For this exercise I calculated the effective hole mass, energy above the bulk, mean nearest-neighbour distance and minimum direct gap of 13 sheets that contain sulfur with rev-vdW-DF2, running VASP, and collected the results in the table below.

| crystal | form | hole mass (mₑ) | energy above the bulk (J/m²) | mean nearest-neighbour distance (Å) | minimum direct gap (eV) |
|---|---|---|---|---|---|
| GeSn2Se3S3 | 2 layers | 0.5 | 0.3 | 2.569 | 0.376 |
| Zr2Se3S | 2 layers | 0.2 | 0.3 | 2.627 | 0.449 |
| Hf2Se3S | 3 layers | 0.2 | 0.3 | 2.606 | 0.515 |
| Sn4SeS3 | 2 layers | 0.2 | 0.5 | 2.661 | 0.963 |
| HfSn2SeS5 | 2 layers | 0.4 | 0.3 | 2.574 | 1.078 |
| As4Te3S3 | single layer | 0.3 | 0.4 | 2.544 | 1.088 |
| ZnSnSeS | 2 layers | 1.8 | 0.3 | 2.503 | 1.455 |
| ZrHfSn2S8 | 2 layers | 0.4 | 0.3 | 2.546 | 1.492 |
| W2TeS3 | single layer | 0.5 | 0.4 | 2.464 | 1.607 |
| Mo2SeS3 | single layer | 0.6 | 0.4 | 2.427 | 1.668 |
| SnS2 | single layer | 0.5 | 0.3 | 2.590 | 1.743 |
| HfS2 | 3 layers | 0.3 | 0.3 | 2.543 | 1.900 |
| GaInS2 | single layer | 3.3 | 0.3 | 2.449 | 2.005 |

The mean nearest-neighbour distance ranges from 2.427 Å for Mo2SeS3 up to 2.661 Å for Sn4SeS3. In most cases, the crystals whose effective hole mass is larger are those whose mean nearest-neighbour distance is smaller. Not every pair fits. The mean nearest-neighbour distance of SnS2 is larger than that of HfS2 (2.590 Å against 2.543 Å), although the effective hole mass of SnS2 is larger (0.5 mₑ against 0.3 mₑ).